Computed band gap, density and lattice parameter a for a set of crystals of space group Fm-3m that contain iodine

Here the band gap, density and lattice parameter a of 15 crystals of space group Fm-3m that contain iodine are shown. Each value was calculated in VASP 6.6.1, with PBEsol as the method.

\begin{tabular}{lrrr}
\hline
crystal & band gap (eV) & density (g/cm³) & a (Å) \\
\hline
Na6CdI8 & 2.5 & 4.067 & 12.74 \\
Cs2NaScI6 & 2.2 & 4.369 & 11.85 \\
K2AuBiI6 & 0.0 & 4.981 & 11.84 \\
Li6MgI8 & 3.4 & 4.361 & 11.81 \\
K2LuAgI6 & 2.0 & 4.631 & 11.72 \\
K2LiSbI6 & 1.6 & 4.014 & 11.70 \\
K2CuBiI6 & 0.2 & 4.707 & 11.62 \\
Tl6I3N & 0.0 & 6.866 & 11.62 \\
Cs2HfI6 & 2.0 & 5.239 & 11.52 \\
Cs2AuAsI6 & 0.0 & 5.683 & 11.49 \\
Rb2SnI6 & 0.0 & 4.632 & 11.47 \\
K2PtI6 & 0.2 & 5.078 & 11.06 \\
Na2PdI6 & 0.0 & 4.768 & 10.84 \\
KPb2IO6 & 2.3 & 7.447 & 8.45 \\
Sr2AgIO6 & 0.0 & 5.970 & 8.26 \\
\hline
\end{tabular}

The highest density in the table is found for KPb2IO6 (7.447 g/cm³), and the lowest density for K2LiSbI6 (4.014 g/cm³). It can be seen that lattice parameter a and density mostly run in opposite directions: the crystals with a larger lattice parameter a usually have a lower density. The trend does not hold everywhere. Compared with Na2PdI6, Tl6I3N has a larger lattice parameter a (11.62 Å against 10.84 Å), but its density is higher (6.866 g/cm³ against 4.768 g/cm³). If only the 3 crystals that contain sodium are considered, a mean density of 4.401 g/cm³ is obtained, compared with 5.301 g/cm³ for the remaining crystals.